**Crystals of two elements, calculated elastic constant C12, elastic constant C33 and elastic constant C13**

The table below lists the elastic constant C12, elastic constant C33 and elastic constant C13 of 8 crystals of two elements, calculated at the PBE+rVV10L level with VASP.

```json
[
  {"crystal": "MgCl2 (CdI2 type)", "C12 (GPa)": 17.76, "C33 (GPa)": 13, "C13 (GPa)": 4.21},
  {"crystal": "MgI2 (CdI2 type)", "C12 (GPa)": 12.72, "C33 (GPa)": 16, "C13 (GPa)": 4.63},
  {"crystal": "MgBr2 (CdI2 type)", "C12 (GPa)": 15.70, "C33 (GPa)": 16, "C13 (GPa)": 5.02},
  {"crystal": "MoSe2 (R3m)", "C12 (GPa)": 40.60, "C33 (GPa)": 32, "C13 (GPa)": 11.19},
  {"crystal": "CdTe (wurtzite)", "C12 (GPa)": 31.86, "C33 (GPa)": 66, "C13 (GPa)": 25.65},
  {"crystal": "CdSe (wurtzite)", "C12 (GPa)": 41.35, "C33 (GPa)": 76, "C13 (GPa)": 34.76},
  {"crystal": "CdS (wurtzite)", "C12 (GPa)": 49.21, "C33 (GPa)": 89, "C13 (GPa)": 41.84},
  {"crystal": "TaCu (P4/mmm)", "C12 (GPa)": 164.32, "C33 (GPa)": 245, "C13 (GPa)": 145.18}
]
```

For elastic constant C12, the extremes are TaCu at 164.32 GPa and MgI2 at 12.72 GPa, the former being the highest and the latter the lowest in the table. Crystals whose elastic constant C13 is higher mostly show a higher elastic constant C12 as well. Compare MgI2 with MgCl2: elastic constant C13 4.63 GPa against 4.21 GPa, elastic constant C12 12.72 GPa against 17.76 GPa. Here the higher elastic constant C13 comes with a lower elastic constant C12, contrary to the tendency. Averaged over the 3 crystals that contain magnesium, the elastic constant C12 is 15.39 GPa. For the others the mean is 65.47 GPa.